The numbers below are calculated, not measured. They give formation energy, volume per atom and minimum direct gap for 9 crystals that contain silicon, from PBEsol runs in SIESTA. The mean atomic mass only depends on the formula. It isn't one of the calculated values.

| crystal | structure | mean atomic mass (u) | formation energy (eV/atom) | volume per atom (Å³) | minimum direct gap (eV) |
|---|---|---|---|---|---|
| Si11Sn | P-4m2 | 35.6 | 0.05 | 21.32 | 0.22 |
| Si5Sn3 | Pm | 62.1 | 0.11 | 25.24 | 0.29 |
| ZrSiC2 | R3m | 35.8 | 0.00 | 13.32 | 0.97 |
| ZrSiO4 | Cmmm | 30.6 | -2.99 | 10.33 | 1.26 |
| Si3Ge3N8 | Pm | 29.6 | -0.80 | 11.55 | 3.30 |
| Hf2SiGeO8 | I-4 | 48.8 | -2.99 | 9.97 | 4.45 |
| Na2CaSiO4 | I-42m | 22.3 | -2.53 | 12.56 | 4.49 |
| MgSiN2 | R-3m | 20.1 | -1.26 | 8.55 | 5.03 |
| SiO2 | I4/mmm | 20.0 | -2.66 | 17.90 | 6.11 |

- The largest minimum direct gap in the table belongs to SiO2 (6.11 eV). The smallest belongs to Si11Sn (0.22 eV).
- If you sort by minimum direct gap, the mean atomic mass mostly drops as you go. A larger minimum direct gap tends to mean a lower mean atomic mass.
- Si11Sn and Hf2SiGeO8 are a counterexample. With 4.45 eV against 0.22 eV, Hf2SiGeO8 has the larger minimum direct gap. But its mean atomic mass is higher: 48.8 u, against 35.6 u for Si11Sn.
- Of these crystals, 4 contain oxygen. Their mean minimum direct gap is 4.08 eV, against 1.96 eV for the rest.